**Tabulated Poisson's ratio, volume per atom, density and transverse speed of sound of crystals that contain cobalt**

This memo reports the Poisson's ratio, volume per atom, density and transverse speed of sound of 15 crystals that contain cobalt. All values were calculated with PET-OMat-S using UPET.

| crystal | Poisson's ratio | volume per atom (Å³) | density (g/cm³) | transverse speed of sound (km/s) |
|---|---|---|---|---|
| CoNi3RuSi10 (Imm2) | 0.3675 | 13.55 | 5.04 | 3.00 |
| MnFe2CoNi8 (P4mm) | 0.2698 | 11.09 | 8.67 | 3.28 |
| Al3Co4Ge (Pmmm) | 0.3254 | 11.74 | 6.88 | 3.12 |
| TiCo3 (Cu3Au type) | 0.3051 | 11.41 | 8.17 | 3.12 |
| CoCu3 (P6_3/mmc) | 0.3427 | 11.62 | 8.91 | 2.46 |
| CoNi2Cu (R-3m) | 0.3043 | 11.01 | 9.04 | 3.00 |
| AlCo2Ni (C2/m) | 0.3298 | 11.39 | 7.42 | 2.94 |
| FeCoPt2 (Cmmm) | 0.2231 | 13.76 | 15.24 | 2.46 |
| Al4Co2CuRu (I4/mmm) | 0.2730 | 12.49 | 6.49 | 3.69 |
| GdCo3Ni2 (P6/mmm) | 0.3091 | 13.80 | 9.05 | 2.54 |
| Co5Pd3 (C2/m) | 0.2966 | 12.74 | 10.00 | 2.81 |
| Al8Fe4CoNi3 (Pm-3m) | 0.2427 | 11.75 | 5.96 | 4.25 |
| Fe2CoPd (P4/mmm) | 0.3311 | 12.68 | 9.07 | 2.48 |
| Fe4Co2NiPt (C2/m) | 0.3238 | 11.99 | 10.30 | 2.45 |
| Al2CoPt (Pmc2_1) | 0.3422 | 13.98 | 9.15 | 2.39 |

In general, crystals with a higher density have a lower transverse speed of sound, although the relation is not strict. The tendency is not followed by MnFe2CoNi8 and CoNi3RuSi10. Here MnFe2CoNi8 has the higher density, 8.67 g/cm³ compared with 5.04 g/cm³, while its transverse speed of sound of 3.28 km/s is higher than the value of 3.00 km/s for CoNi3RuSi10.

Averaged over the 3 crystals that contain platinum, the transverse speed of sound is 2.43 km/s. For the others, the average is 3.06 km/s. At 4.25 km/s, the transverse speed of sound of Al8Fe4CoNi3 is the highest in this set. That of Al2CoPt, at 2.39 km/s, is the lowest.